I ran PET-OMat-S calculations in UPET for 9 crystals that contain antimony, and the table collects the resulting Young's modulus, elastic constant C33, elastic constant C13 and density.

```
crystal     structure  Young's modulus (GPa)  C33 (GPa)  C13 (GPa)  density (g/cm³)
InAu2SnSb        P3m1                     11         65      52.44              9.9
InAuSb2          P3m1                     19         70      36.08              7.0
InAu2PdSb        P3m1                     30         98      77.50             10.9
TiAl2GaSb4      P-4m2                     42         70      40.58              4.5
AlGa5Sb6           R3                     68         94      19.56              5.1
Al3GaSb3As        R3m                     75        106      25.69              4.3
Ni2SbAs         P-6m2                    101        174      94.99              8.1
VSbC2          P6_3mc                    103        132      66.93              5.7
B6Sb5As          P3m1                    198        239      34.72              5.9
```

Crystals with a higher density mostly turn out to have a higher elastic constant C13 as well. The rule does not hold for InAuSb2 compared with VSbC2. Its density is higher (7.0 g/cm³ versus 5.7 g/cm³), but its elastic constant C13 is lower (36.08 GPa versus 66.93 GPa). InAu2PdSb has the highest density here (10.9 g/cm³), while Al3GaSb3As sits at the other end with 4.3 g/cm³. Averaging the density gives 9.3 g/cm³ for the 3 crystals that contain indium and 5.6 g/cm³ for all the others.